The table below lists the net spin moment per atom outside the frozen 4f shells and formation energy of 11 crystals of three elements, calculated at the PBE level with VASP 6.6.1.

| crystal | structure | net moment per atom, without frozen 4f (μB) | formation energy (eV/atom) |
|---|---|---|---|
| NdCrS3 | Pnma | 0.0 | −1.695 |
| TmNi4B | P6/mmm | 0.0 | −0.513 |
| Tm3Ga4Co4 | Immm | 0.1 | −0.405 |
| Sm3Ni8B6 | Fmmm | 0.0 | −0.391 |
| Nd3Co11B4 | P6/mmm | 0.4 | −0.278 |
| DyCoSi4 | Pbam | 0.0 | −0.223 |
| Er3Mn4Al4 | Immm | 0.0 | −0.175 |
| TbMn2Fe | R-3m | 1.0 | 0.102 |
| La2Dy17Cr4 | I-42m | 0.3 | 0.249 |
| Dy3Cr3B | Fdd2 | 0.0 | 0.431 |
| PrV3Cr | Pbcm | 0.0 | 0.454 |

No clear trend links net spin moment per atom outside the frozen 4f shells with formation energy across these crystals. Averaged over the 3 crystals that contain dysprosium, the formation energy is 0.152 eV/atom. For the others the mean is −0.363 eV/atom.